**Point defects in crystals that contain selenium: maximum gap near the Fermi level and maximum shift of a host atom**

For 15 point defects in crystals that contain selenium, the maximum gap near the Fermi level and maximum shift of a host atom below were calculated with LDA in VASP.

| crystal | crystal structure | defect | max. gap near the Fermi level (eV) | max. shift of a host atom (Å) |
|---|---|---|---|---|
| CdHgTeSe | P3m1 | Se vacancy, cell of 35 atoms | 0.243 | 0.8 |
| Sn3Se5S | P3m1 | S vacancy, cell of 35 atoms | 0.263 | 0.7 |
| K2Se | antifluorite | Se interstitial, cell of 25 atoms | 1.268 | 0.5 |
| Mg4Se3S | R3m | Se vacancy (site 2 of 3), cell of 31 atoms | 1.426 | 0.3 |
| MgHgSe2 | Cm | Mg vacancy, +2% biaxial strain in the (10-10) plane, cell of 35 atoms | 0.244 | 0.3 |
| HfSeS | – | Hf vacancy, sheet, cell of 35 atoms | 0.676 | 0.3 |
| CuBiSeO | P4/nmm | O vacancy, cell of 31 atoms | 0.225 | 0.2 |
| SrSe2 | I4/mcm | Sr vacancy, cell of 23 atoms | 0.479 | 0.2 |
| ZnCdSeS | P3m1 | Se-on-S antisite, −1.5% biaxial strain in the (0001) plane, cell of 36 atoms | 0.484 | 0.1 |
| As2Se3 | – | Se-on-As antisite (6-fold site), sheet, cell of 30 atoms | 0.452 | 0.1 |
| W2Se3S | P3m1 | Se vacancy (site 3 of 3), cell of 23 atoms | 0.214 | 0.1 |
| HfSn2Se2S4 | P3m1 | Se-on-Sn antisite (next to 3 S and 3 Se), cell of 36 atoms | 0.478 | 0.0 |
| Sn4SeS7 | R3m | Se-on-S antisite (site 3 of 3), cell of 24 atoms | 0.565 | 0.0 |
| Sn4Se3S5 | R3m | Se-on-S antisite (site 2 of 3), cell of 24 atoms | 0.222 | 0.0 |
| SrSe | rock salt | Se vacancy, cell of 31 atoms | 1.673 | 0.0 |

The largest maximum gap near the Fermi level belongs to the Se vacancy in SrSe, the smallest to the Se vacancy in W2Se3S. The maximum shift of a host atom does not follow the maximum gap near the Fermi level in any clear way here. The maximum shift of a host atom of the Se vacancy in CdHgTeSe is 0.8 Å, that of the Mg vacancy in MgHgSe2 0.3 Å, although their maximum gap near the Fermi level is nearly the same (0.243 eV against 0.244 eV).